This table gives the ionisation energy and minimum direct gap for 10 films that contain cadmium. The values come from calculations with PW91, done in GPAW. The crystal structures had been relaxed with PBE before these calculations.

| crystal | crystal structure | film | ionisation energy (eV) | minimum direct gap (eV) |
|---|---|---|---|---|
| MgZnCd2Te4(010) | Cm | 6.9 Å | 5.408 | 1.7 |
| CdTe(10-10) | wurtzite | 8.1 Å | 5.383 | 1.4 |
| CdSiAs2(11-20) | – | 8 Å, As at the surface | 4.815 | 0.5 |
| ZnCdSeS(11-20) | P3m1 | 4.1 Å | 6.165 | 2.7 |
| CdS(110) | zinc blende | 16.8 Å | 6.094 | 1.4 |
| ZrCdSeC(11-20) | P3m1 | 8.0 Å | 4.658 | 1.1 |
| CdZnS2(10-10) | P6_3mc | 3.5 Å | 5.854 | 2.1 |
| ZnCd3Te2Se2(010) | Cm | 11.1 Å | 5.465 | 1.3 |
| MgCdS2(11-20) | P3m1 | 8.2 Å | 6.397 | 2.4 |
| ZnCd2SeS2(010) | Imm2 | 4.1 Å | 5.597 | 2.0 |

At the top of the range in minimum direct gap stands ZnCdSeS(11-20), with 2.7 eV. At the bottom stands CdSiAs2(11-20), with 0.5 eV. Most crystals with a larger minimum direct gap also have a higher ionisation energy. The rule is not strict. Compare ZnCd2SeS2(010) with CdS(110). The minimum direct gap is larger for ZnCd2SeS2(010) (2.0 eV) than for CdS(110) (1.4 eV). Still, the ionisation energy of ZnCd2SeS2(010) is lower, at 5.597 eV against 6.094 eV. The minimum direct gap averages 2.1 eV over the 5 crystals that contain sulfur. Over the rest it averages 1.2 eV.